Calculated with MACE-MPA-0 in MACE, the density, formation energy and mean nearest-neighbour distance of 8 crystals of space group P4/nmm that contain copper are listed here.

| crystal | density (g/cm³) | formation energy (eV/atom) | mean nearest-neighbour distance (Å) |
|---|---|---|---|
| ZrCuSi2 | 5.6 | -0.549 | 2.542 |
| LaCuSeO | 6.7 | -2.099 | 2.461 |
| ZrCu | 7.3 | -0.140 | 2.717 |
| LaCuSbO | 6.9 | -1.766 | 2.508 |
| ScCuP2 | 4.7 | -0.819 | 2.518 |
| ZrCuGe2 | 7.4 | -0.488 | 2.621 |
| Cu2Sb | 8.4 | 0.016 | 2.628 |
| CsCuCl2 | 3.9 | -1.253 | 2.664 |

As a rule, though not in every case, the crystals with a larger mean nearest-neighbour distance also have a higher formation energy. CsCuCl2 and ZrCuSi2 go against this tendency. The mean nearest-neighbour distance of CsCuCl2 is 2.664 Å and that of ZrCuSi2 is 2.542 Å, but the formation energy of CsCuCl2, -1.253 eV/atom, is lower than that of ZrCuSi2, -0.549 eV/atom. The mean nearest-neighbour distance hardly separates LaCuSbO (2.508 Å) from ScCuP2 (2.518 Å). Their formation energies, -1.766 eV/atom and -0.819 eV/atom, are clearly apart. The highest formation energy is that of Cu2Sb, at 0.016 eV/atom, and the lowest is that of LaCuSeO, at -2.099 eV/atom. Split by whether they contain zirconium, the crystals give mean formation energies of -0.392 eV/atom for the 3 that do and -1.184 eV/atom for the others.